# Calculated electron affinity, band gap and ionisation energy for films that contain nitrogen

For 9 films that contain nitrogen we computed the electron affinity, band gap and ionisation energy with PBE in GPAW 26.7.0, and the results are collected in the table. Before these calculations, the structures had already been relaxed with PBEsol.

```
crystal             crystal structure                    film  electron affinity (eV)  band gap (eV)  ionisation energy (eV)
Sc2GaN3(001)                   I4/mmm                   6.6 Å                    2.40           0.97                     3.4
B2PN(11-20)                      P3m1                  10.1 Å                    4.10           0.44                     4.5
AlGaAsN(11-20)                   P3m1                   7.1 Å                    4.30           0.57                     4.9
AlBN2(11-20)                        –  7 Å, Al at the surface                    2.49           2.46                     4.9
Ga2In2AsP2N(11-20)                  –   8 Å, N at the surface                    4.19           1.00                     5.2
InN(110)                  zinc blende                   7.1 Å                    4.61           0.65                     5.3
AlN(10-10)                   wurtzite                  10.8 Å                    2.95           2.70                     5.7
GaN(10-10)                          –  8 Å, Ga at the surface                    3.96           1.72                     5.7
GaNO4(100)                        I-4                   4.5 Å                    4.20           3.26                     7.5
```

Crystals with a larger band gap tend to have a higher ionisation energy as well, though this is not a strict rule. Compare AlBN2(11-20) with InN(110). Although AlBN2(11-20) has a larger band gap (2.46 eV versus 0.65 eV), its ionisation energy is lower (4.9 eV versus 5.3 eV). Likewise, Sc2GaN3(001) has a larger band gap than AlGaAsN(11-20) (0.97 eV and 0.57 eV), whereas its ionisation energy, 3.4 eV, is lower than the 4.9 eV of AlGaAsN(11-20).